**Computed minimum optical phonon frequency, longitudinal speed of sound and transverse speed of sound for crystals of space group Pmm2**

For 9 crystals of space group Pmm2, the minimum optical phonon frequency, longitudinal speed of sound and transverse speed of sound were computed with SevenNet-0 using SevenNet, and the results are given in the table.

```
crystal	min. optical phonon at Γ (cm⁻¹)	longitudinal speed of sound (km/s)	transverse speed of sound (km/s)
NbMoN2	124.89	7.201	3.7
VWSiN	87.86	6.083	2.3
WMoSiN	86.07	5.729	2.3
TaNbCN	83.10	6.424	3.4
RuW2MoC4	53.69	5.534	2.6
ZrTiW2Si4	49.25	5.427	2.4
In2CuAg4Au	45.95	3.159	1.1
AgAuPt2	44.69	3.534	1.4
GeSn2Pb	32.96	2.688	1.1
```

Across the table, the minimum optical phonon frequency is usually higher where the longitudinal speed of sound is higher. The tendency does not hold for TaNbCN and VWSiN: TaNbCN has the higher longitudinal speed of sound of the two, 6.424 km/s against 6.083 km/s, but its minimum optical phonon frequency, 83.10 cm⁻¹, is lower than that of VWSiN, 87.86 cm⁻¹. Of the crystals listed, NbMoN2 has the highest minimum optical phonon frequency, at 124.89 cm⁻¹, and GeSn2Pb has the lowest, at 32.96 cm⁻¹. The 4 crystals that contain nitrogen have a mean minimum optical phonon frequency of 95.48 cm⁻¹, compared with 45.31 cm⁻¹ for the rest. Such calculations leave open whether all the crystals listed can be made, and some exist only as theoretical structures.